**Mean nearest-neighbour distance, density of states near the Fermi level and work function of films that contain aluminium: calculated values**

Below are calculated values of mean nearest-neighbour distance, density of states near the Fermi level and work function for 16 films that contain aluminium. All calculations used r2SCAN in the unnamed code.

```json
[
  {"crystal": "Nb2AlC(10-10)", "crystal structure": "P6_3/mmc", "film": "10.7 Å", "mean nearest-neighbour distance (Å)": 2.3097, "DOS within 0.2 eV of the Fermi level (states/eV per atom)": 0.53, "work function (eV)": 4.1},
  {"crystal": "AlCoAg(100)", "crystal structure": "I4mm", "film": "7.2 Å", "mean nearest-neighbour distance (Å)": 2.4406, "DOS within 0.2 eV of the Fermi level (states/eV per atom)": 0.81, "work function (eV)": 4.0},
  {"crystal": "AlGa2Fe4(001)", "crystal structure": "–", "film": "10 Å, Ga at the surface", "mean nearest-neighbour distance (Å)": 2.4724, "DOS within 0.2 eV of the Fermi level (states/eV per atom)": 0.34, "work function (eV)": 4.1},
  {"crystal": "Al5Cu3Ru2(100)", "crystal structure": "C2/m", "film": "12.1 Å", "mean nearest-neighbour distance (Å)": 2.4817, "DOS within 0.2 eV of the Fermi level (states/eV per atom)": 0.42, "work function (eV)": 4.6},
  {"crystal": "Al3CoRu2(100)", "crystal structure": "Cmmm", "film": "6.2 Å", "mean nearest-neighbour distance (Å)": 2.5121, "DOS within 0.2 eV of the Fermi level (states/eV per atom)": 0.77, "work function (eV)": 4.8},
  {"crystal": "MgAl2Cu(001)", "crystal structure": "Cmcm", "film": "10.6 Å", "mean nearest-neighbour distance (Å)": 2.5166, "DOS within 0.2 eV of the Fermi level (states/eV per atom)": 0.42, "work function (eV)": 4.2},
  {"crystal": "AlCu(100)", "crystal structure": "C2/m", "film": "7.6 Å", "mean nearest-neighbour distance (Å)": 2.5413, "DOS within 0.2 eV of the Fermi level (states/eV per atom)": 0.41, "work function (eV)": 4.6},
  {"crystal": "Al2InCu2(010)", "crystal structure": "–", "film": "9 Å, In at the surface", "mean nearest-neighbour distance (Å)": 2.5548, "DOS within 0.2 eV of the Fermi level (states/eV per atom)": 0.33, "work function (eV)": 4.0},
  {"crystal": "NbAl3(100)", "crystal structure": "I4/mmm", "film": "3.8 Å", "mean nearest-neighbour distance (Å)": 2.6425, "DOS within 0.2 eV of the Fermi level (states/eV per atom)": 0.85, "work function (eV)": 4.2},
  {"crystal": "TiAl4Mo(001)", "crystal structure": "C2/m", "film": "6.0 Å", "mean nearest-neighbour distance (Å)": 2.6738, "DOS within 0.2 eV of the Fermi level (states/eV per atom)": 0.58, "work function (eV)": 4.2},
  {"crystal": "TiAl4(11-20)", "crystal structure": "R-3m", "film": "4.4 Å", "mean nearest-neighbour distance (Å)": 2.7224, "DOS within 0.2 eV of the Fermi level (states/eV per atom)": 0.63, "work function (eV)": 4.0},
  {"crystal": "TiAl2(010)", "crystal structure": "Cmmm", "film": "6.1 Å", "mean nearest-neighbour distance (Å)": 2.7293, "DOS within 0.2 eV of the Fermi level (states/eV per atom)": 0.39, "work function (eV)": 4.3},
  {"crystal": "NbAl5(10-10)", "crystal structure": "P6_322", "film": "13.0 Å", "mean nearest-neighbour distance (Å)": 2.7326, "DOS within 0.2 eV of the Fermi level (states/eV per atom)": 0.41, "work function (eV)": 3.9},
  {"crystal": "MgAl(11-20)", "crystal structure": "R-3m", "film": "9.2 Å", "mean nearest-neighbour distance (Å)": 2.8615, "DOS within 0.2 eV of the Fermi level (states/eV per atom)": 0.37, "work function (eV)": 3.6},
  {"crystal": "BaAl4(100)", "crystal structure": "I4/mmm", "film": "6.8 Å", "mean nearest-neighbour distance (Å)": 2.8638, "DOS within 0.2 eV of the Fermi level (states/eV per atom)": 0.60, "work function (eV)": 3.6},
  {"crystal": "Th2Al(101)", "crystal structure": "I4/mcm", "film": "6.7 Å", "mean nearest-neighbour distance (Å)": 3.0484, "DOS within 0.2 eV of the Fermi level (states/eV per atom)": 1.31, "work function (eV)": 3.1}
]
```

Th2Al(101) has the highest density of states near the Fermi level in the table, 1.31 states/eV per atom, and Al2InCu2(010) the lowest, 0.33 states/eV per atom. In this table, the density of states near the Fermi level and the mean nearest-neighbour distance show no clear relation. Mean density of states near the Fermi level: 0.40 states/eV per atom for the 4 crystals that contain copper, 0.63 states/eV per atom for the rest.